Calculated density, Debye temperature and volume per atom: crystals of space group P-6

The table below collects the density, Debye temperature and volume per atom for 11 crystals of space group P-6, computed with SevenNet-l3i5 in SevenNet.

```
crystal,density (g/cm³),elastic Debye temperature (K),volume per atom (Å³)
ZrMoN2,7.527,406.33,11.9
ZrNbN2,7.080,555.37,12.4
Ti3Co3SiGe2,6.753,406.40,13.5
Fe3Rh3Si2Ge,8.081,311.90,13.8
Nb3Co3Si2Ge,7.777,423.84,13.9
Ta3Al3N8,6.140,328.08,14.2
Nb3Al3N8,3.895,404.43,14.4
Hf3Co3SiGe2,10.924,311.21,15.0
Zr3Co3SiGe2,7.517,372.62,15.3
Na3Ga2Tl3N6,6.631,250.49,16.2
Ba3Na3Bi2P,4.949,172.02,34.7
```

There's a trend here: go to a higher Debye temperature and the volume per atom tends to be smaller. Take Nb3Al3N8 and Fe3Rh3Si2Ge, though. The Debye temperature of Nb3Al3N8 is higher, 404.43 K to 311.90 K, but its volume per atom, at 14.4 Å³, is larger than the 13.8 Å³ of Fe3Rh3Si2Ge. Split the table into the 3 crystals that contain niobium and the others, and the mean Debye temperature is 461.21 K for the first group and 319.88 K for the second. Of all the crystals here, ZrNbN2 gives the highest Debye temperature, 555.37 K, and Ba3Na3Bi2P the lowest Debye temperature, 172.02 K. Look at this series, where one element moves down its group and nothing else changes: Ti3Co3SiGe2 406.40 K, Zr3Co3SiGe2 372.62 K, Hf3Co3SiGe2 311.21 K. The Debye temperature goes down every time.